**Survey of minimum direct gaps across crystals that contain phosphorus**

The following 15 crystals that contain phosphorus were calculated with rSCAN. The program was VASP. The table shows their minimum direct gaps. Before these calculations, all structures were relaxed with PBEsol. One column differs in kind. The mean atomic mass follows from the formula and is not a calculated result.

\begin{tabular}{lrr}
\hline
crystal & minimum direct gap (eV) & mean atomic mass (u) \\
\hline
NbPO5 (Pnma) & 2.773 & 29.12 \\
Al6AsP5 (Pm) & 1.786 & 32.64 \\
Al3AsP2 (P3m1) & 2.870 & 36.30 \\
Al2AsP (R3m) & 2.606 & 39.96 \\
Al2AsP (Pmn2\_1) & 1.713 & 39.96 \\
BaPO3 (P2\_1/c) & 5.812 & 43.26 \\
Al2GaAsP2 (P3m1) & 2.133 & 43.43 \\
Al3Ga3InP7 (Cm) & 1.936 & 44.41 \\
Ga5InP6 (Cm) & 1.562 & 54.11 \\
ZnSnAsP (P3m1) & 0.219 & 72.50 \\
GaInAsP (P3m1) & 0.727 & 72.61 \\
AlIn3As2P2 (Cm) & 1.064 & 72.90 \\
AlGa2Sb2P (I-4m2) & 0.919 & 73.49 \\
AlIn3Sb2P2 (Cm) & 0.357 & 84.61 \\
AlIn2Sb2P (I-4m2) & 0.630 & 88.52 \\
\hline
\end{tabular}

The mean atomic mass and the minimum direct gap tend to move in opposite directions. Where the mean atomic mass is higher, the minimum direct gap is mostly smaller. Not every pair follows this. BaPO3 has a mean atomic mass of 43.26 u, and Al6AsP5 one of 32.64 u. The minimum direct gap of BaPO3 is larger, however, at 5.812 eV compared with 1.786 eV. AlGa2Sb2P is a further exception. Its mean atomic mass is higher than that of ZnSnAsP, 73.49 u against 72.50 u. Yet its minimum direct gap is larger, 0.919 eV against 0.219 eV. In mean atomic mass, BaPO3 and Al2GaAsP2 are nearly alike, at 43.26 u and 43.43 u. In minimum direct gap they differ clearly, at 5.812 eV and 2.133 eV.